**Effective hole mass and band gap of crystals of four elements**

Values of effective hole mass and band gap for 17 crystals of four elements. They were calculated in PySCF with LDA. Relaxation of the structures was done earlier, with PBEsol. The column for mean atomic mass is not computed. It is taken from the chemical formula.

| crystal | structure | hole mass (mₑ) | band gap (eV) | mean atomic mass (u) |
|---|---|---|---|---|
| Al2InSb2As | I-4m2 | 0.090 | 0.375 | 81 |
| RbPbI2Br | P4/mmm | 0.112 | 1.116 | 125 |
| Al3GaSb2As2 | P-4m2 | 0.144 | 0.718 | 68 |
| GaInCdSe4 | P222 | 0.234 | 0.715 | 88 |
| AlGaIn2N4 | P3m1 | 0.291 | 0.516 | 48 |
| Al2B2AsP3 | Amm2 | 0.294 | 0.438 | 30 |
| Cs2AgPCl6 | Fm-3m | 0.343 | 0.598 | 62 |
| InTlAg2I4 | I422 | 0.434 | 0.689 | 130 |
| ZrTiPb2O6 | P4mm | 0.489 | 1.665 | 65 |
| Al2GaInN4 | P-42m | 0.492 | 1.979 | 37 |
| Al2GaBN4 | Pm | 0.691 | 3.747 | 24 |
| Ba2AlSbO6 | Fm-3m | 0.888 | 1.231 | 52 |
| Au6AsPS6 | R3 | 0.925 | 1.279 | 106 |
| Cs3BiSbBr9 | P3m1 | 1.012 | 2.061 | 103 |
| YAl2GaN4 | P-42m | 1.591 | 1.898 | 34 |
| Li2NbBiO6 | R-3 | 2.583 | 1.327 | 41 |
| Sc2AlGaN4 | P3m1 | 3.192 | 2.719 | 30 |

The effective hole mass follows the band gap in most cases. A larger band gap tends to mean a larger effective hole mass. Al2GaBN4 goes against this: its band gap is larger than that of Li2NbBiO6 (3.747 eV against 1.327 eV), yet its effective hole mass is smaller (0.691 mₑ against 2.583 mₑ). For effective hole mass, the top value is 3.192 mₑ, for Sc2AlGaN4. The bottom value is 0.090 mₑ, for Al2InSb2As.